### Table of band gaps for a set of crystals that contain sodium

This report covers 17 crystals that contain sodium. Their band gaps were obtained from r2SCANh calculations carried out in VASP and are given in the following table. The structures used here were relaxed beforehand with PBE. The column for mean atomic mass requires no calculation, since it is determined by the formula.

| crystal | mean atomic mass (u) | band gap (eV) |
|---|---|---|
| NaF (rock salt) | 20.99 | 7.98 |
| Na4ClF3 (Pm-3m) | 23.05 | 7.19 |
| NaLiCl2 (P4/mmm) | 25.21 | 6.91 |
| Na2ClF (P4/mmm) | 25.11 | 6.80 |
| Na4Cl3F (Pm-3m) | 27.16 | 6.60 |
| NaCl (rock salt) | 29.22 | 6.51 |
| KNaTiF6 (F-43m) | 24.88 | 6.40 |
| RbNaTiF6 (F-43m) | 30.03 | 6.38 |
| NaTaO3 (R-3) | 50.39 | 6.00 |
| Na2TaNbO6 (R3) | 41.58 | 5.52 |
| NaNbO3 (R-3) | 32.78 | 5.29 |
| NaTiTlF6 (F-43m) | 43.25 | 4.83 |
| NaVO3 (C2/c) | 24.39 | 4.38 |
| KNaTe2H2 (Pm) | 53.22 | 3.27 |
| NaMnAs (P4/nmm) | 50.95 | 1.61 |
| NaLuBiI (P4/mmm) | 133.46 | 0.61 |
| NaLaBiI (P4/mmm) | 124.44 | 0.49 |

Where the band gap is larger, the mean atomic mass is usually lower. This does not hold for NaCl and NaVO3. The band gap is 6.51 eV for NaCl and 4.38 eV for NaVO3, while the mean atomic mass is 29.22 u and 24.39 u, so the mean atomic mass of NaCl is higher. These calculations leave open whether all of the crystals can actually be made, and some of them have so far existed only on paper.